Values of lattice parameter a and density are given for 10 crystals of space group P4/mmm that contain sulfur. They were obtained from LDA calculations run in VASP 6.6.1. The mean atomic mass is fixed by the formula and does not depend on the calculations.

```
crystal       mean atomic mass (u)  a (Å)  density (g/cm³)
MgZnSeS                         50  3.642             4.77
GeSnSeS                         76  4.002             5.61
GeSn2PbSe2S2                    92  4.081             6.42
K2TaVS6                         50  4.697             4.06
TiPbSO2                         64  3.903             7.21
La2ScFeS6                       57  4.672             4.80
ZnSnS2                          62  3.803             5.33
Sn4Se3S                         93  4.142             6.15
Cd4Se3S                         90  3.906             7.07
HfPbSO2                         90  4.061             8.96
```

Extremes of density: maximum 8.96 g/cm³ (HfPbSO2), minimum 4.06 g/cm³ (K2TaVS6). The table shows a broad positive relation between density and mean atomic mass: a higher density usually accompanies a higher mean atomic mass.

The trend does not hold for TiPbSO2 relative to Sn4Se3S: density 7.21 g/cm³ against 6.15 g/cm³, mean atomic mass 64 u against 93 u. The crystal with the higher density thus has the lower mean atomic mass. The crystal Sn4Se3S has the heavier atoms, yet it is the less dense of the two. This follows from the larger volume per atom of Sn4Se3S: 25.11 Å³, against 14.70 Å³ for TiPbSO2. TiPbSO2 and Cd4Se3S have almost the same density (7.21 g/cm³ and 7.07 g/cm³) but clearly different mean atomic mass (64 u and 90 u).